**Calculated minimum direct gaps for crystals of space group I4mm**

For 19 crystals of space group I4mm, minimum direct gaps were calculated with r2SCAN using VASP 6.6.1 and are tabulated below. Geometries come from a prior relaxation with PBE. Mean atomic masses follow from the formulas, not from the calculations.

\begin{tabular}{lrr}
\hline
crystal & mean atomic mass (u) & minimum direct gap (eV) \\
\hline
SrYGaO4 & 44 & 4.7 \\
Sr2CaHf2O7 & 57 & 4.4 \\
SrHf2PbO6 & 75 & 4.1 \\
Sr2CaZr2O7 & 42 & 3.9 \\
CaLaAlO4 & 39 & 3.9 \\
BaTi2SnO6 & 45 & 2.8 \\
Sr2CaTi2O7 & 35 & 2.6 \\
BaSrTi2O6 & 42 & 2.2 \\
ScBiTeO2 & 83 & 1.8 \\
YBiTeO2 & 91 & 1.8 \\
TaNbO5 & 51 & 1.7 \\
Cs2InBiBrCl5 & 85 & 1.6 \\
ZnSnO2 & 54 & 1.6 \\
YScInN3 & 48 & 1.1 \\
CdSnO2 & 66 & 1.1 \\
ScGaInN3 & 45 & 1.0 \\
YInPdO4 & 53 & 1.0 \\
YScAlN3 & 34 & 1.0 \\
TaVO5 & 45 & 0.4 \\
\hline
\end{tabular}

These entries show no clear dependence of the minimum direct gap on the mean atomic mass. The mean minimum direct gap is 3.6 eV among the 6 crystals that contain strontium and 1.6 eV among the others. Of all entries, SrYGaO4 has the largest minimum direct gap and TaVO5 the smallest minimum direct gap, at 4.7 eV and 0.4 eV. The series Sr2CaTi2O7 2.6 eV, Sr2CaZr2O7 3.9 eV, Sr2CaHf2O7 4.4 eV changes one element down a group, and the minimum direct gap grows with each step.